For 7 films that contain platinum, the density of states near the Fermi level and work function listed in the table are results of calculations carried out with VASP at the PBEsol level.

| crystal | crystal structure | film | DOS within 0.2 eV of the Fermi level (states/eV per atom) | work function (eV) |
|---|---|---|---|---|
| PtRu2(110) | C2/m | 7.8 Å | 1.5 | 4.733 |
| Co2Ni2Pt(11-20) | R3m | 6.4 Å | 1.4 | 4.783 |
| Zr2ZnPt(110) | P4mm | 9.5 Å | 0.7 | 4.079 |
| TiPtSi2(010) | Pmn2_1 | 10.9 Å | 0.6 | 4.159 |
| Zr2Pt6Si3Ge(100) | – | 7 Å, Zr at the surface | 0.4 | 3.161 |
| PtTeSe(11-20) | P3m1 | 9.9 Å | 0.3 | 4.768 |
| PtSi(100) | Pnma | 14.0 Å | 0.3 | 5.066 |

The work function spans the range from 3.161 eV for Zr2Pt6Si3Ge(100) to 5.066 eV for PtSi(100). Across the table, the density of states near the Fermi level and the work function appear largely unrelated.